# Mean nearest-neighbour distance and density of crystals that contain titanium

The table holds mean nearest-neighbour distance and density for 6 crystals that contain titanium. The values come from TPSS calculations run in VASP 6.6.1. Unlike the other columns, the mean atomic mass needs no calculation beyond the formula.

\begin{tabular}{lrrrr}
\hline
crystal & structure & mean nearest-neighbour distance (Å) & mean atomic mass (u) & density (g/cm³) \\
\hline
Ba3HfTi2O9 & Amm2 & 2.1241 & 55 & 6.8 \\
Zr2TiPb3O9 & Pm & 2.0650 & 66 & 7.9 \\
Ti3Sn & P6\_3/mmc & 2.8956 & 66 & 6.2 \\
Ti3Ga & P6\_3/mmc & 2.7776 & 53 & 5.6 \\
TiOs & CsCl type & 2.6658 & 119 & 13.6 \\
BaTiO3 & R3m & 2.1303 & 47 & 6.0 \\
\hline
\end{tabular}

As a rule, a higher density goes with a higher mean atomic mass, though not in every case. An exception: Ba3HfTi2O9, with density 6.8 g/cm³, has a mean atomic mass of 55 u, while Ti3Sn, with density 6.2 g/cm³, has 66 u. So Ba3HfTi2O9 has the higher density, but its mean atomic mass is lower. Although the atoms of Ti3Sn are heavier, it is less dense than Ba3HfTi2O9, since each atom occupies more volume, 17.61 Å³ against 13.61 Å³. Density ranges from 5.6 g/cm³ for Ti3Ga to 13.6 g/cm³ for TiOs.